The table lists the lattice parameter c and bulk modulus of 6 crystals of space group P6_3/mmc that contain selenium, calculated at the optB88-vdW level with CP2K.

| crystal | c (Å) | bulk modulus (GPa) |
|---|---|---|
| WSe2 | 13.30 | 47 |
| MoSe2 | 13.30 | 46 |
| InSe | 17.08 | 26 |
| RuSe2 | 12.17 | 48 |
| LiTaSe2 | 13.60 | 73 |
| HfSe2 | 13.19 | 37 |

Among the crystals considered, InSe has the largest lattice parameter c (17.08 Å), while RuSe2 has the smallest (12.17 Å). For the crystals listed, the bulk modulus shows no evident dependence on the lattice parameter c.